This table holds calculated Young's modulus, transverse speed of sound and band gap for 6 crystals of space group P-43m that contain arsenic. The method was PBE, and the program was the unnamed code.

```
crystal      Young's modulus (GPa)  transverse speed of sound (km/s)  band gap (eV)
Ti4Co4SbAs3                    215                             3.483          1.202
Ti4Co4Sb3As                    199                             3.278          1.101
Li4Zn4AsP3                     114                             3.518          1.057
Li4Zn4As3P                     102                             3.124          0.758
Si3As4                          94                             3.053          0.434
Ge3As4                          71                             2.364          0.188
```

Sorted by band gap, the crystals stand in exactly the same order as sorted by Young's modulus. The largest band gap is that of Ti4Co4SbAs3, at 1.202 eV, and the smallest is that of Ge3As4, at 0.188 eV.